Listed here are maximum atomic spin moment, density of states near the Fermi level and degree of spin polarisation near the Fermi level for 10 crystals that contain calcium. The values were obtained from calculations with r2SCAN in VASP. Before these calculations, the structures were relaxed with PBEsol.

| crystal | structure | max. spin moment of an atom (μB) | DOS within 0.2 eV of the Fermi level (states/eV per atom) | degree of spin polarisation (%) |
|---|---|---|---|---|
| Sr2CaFeO4 | Pmmm | 3.46 | 0.16 | 35.67 |
| CaMnSn | P4/nmm | 3.95 | 0.59 | 35.83 |
| Ca2CoAg | P4/mmm | 1.49 | 0.73 | 63.63 |
| CaFe2Sb2 | I4/mmm | 2.53 | 0.71 | 64.87 |
| CaIrO3 | Cmcm | 0.61 | 0.28 | 66.02 |
| CaFeO2 | P4/mmm | 3.22 | 0.32 | 66.43 |
| CaNi5 | P6/mmm | 0.57 | 0.89 | 69.31 |
| CaCoO3 | cubic perovskite | 2.01 | 0.60 | 74.64 |
| CaZrRu2O6 | R32 | 0.78 | 0.38 | 98.79 |
| SrCaRu2O6 | Imm2 | 1.46 | 0.28 | 99.64 |

- Of the listed crystals, CaNi5 has the highest density of states near the Fermi level, at 0.89 states/eV per atom, and Sr2CaFeO4 the lowest, at 0.16 states/eV per atom.
- Within this set, the density of states near the Fermi level and the maximum atomic spin moment vary without a clear connection.
- Values of maximum atomic spin moment of 3.95 μB for CaMnSn and 2.01 μB for CaCoO3 are found, despite nearly equal values of density of states near the Fermi level of 0.59 states/eV per atom and 0.60 states/eV per atom.
- Among the listed crystals, 6 contain oxygen. Their mean density of states near the Fermi level is 0.34 states/eV per atom, compared with 0.73 states/eV per atom for the rest.